We calculated the elastic constant C44 and formation energy of 11 crystals of four elements with MACE-MPA-0, running the calculations in MACE. The table gathers the results.

```
crystal     structure  C44 (GPa)  formation energy (eV/atom)
LaAlBi2O6          R3       12.0                       -2.26
SrCdSn2O6          R3       34.4                       -1.98
Li2NbCuO4       P-6m2       27.8                       -1.79
SmNiPtSi2        I4mm       52.8                       -0.87
TaNbCN            P-6       81.8                       -0.57
MnGaFePt        F-43m      106.2                       -0.30
Ti2TaNbCo8        R3m       65.1                       -0.25
Cs2ScInH6       Fm-3m       16.2                       -0.18
TaVBe2Ga2       P-6m2      141.7                       -0.16
TiZnCo6C2      P4/mmm       66.9                       -0.14
MnFeNi5Pd      P4/mmm      123.3                       -0.09
```

A crystal with a higher elastic constant C44 will, more often than not, also have a higher formation energy. SmNiPtSi2 and Cs2ScInH6 run against this tendency. SmNiPtSi2 has the higher elastic constant C44 of the two (52.8 GPa and 16.2 GPa), while its formation energy is lower (-0.87 eV/atom and -0.18 eV/atom).

TaNbCN and Ti2TaNbCo8 break the trend as well: TaNbCN has the higher elastic constant C44 (81.8 GPa against 65.1 GPa), yet its formation energy of -0.57 eV/atom is lower than the -0.25 eV/atom of Ti2TaNbCo8. If we take only the crystals that contain oxygen, there are 3 of them, and their mean formation energy is -2.01 eV/atom. The remaining ones come to -0.32 eV/atom. For formation energy, the table runs from -2.26 eV/atom for LaAlBi2O6 up to -0.09 eV/atom for MnFeNi5Pd.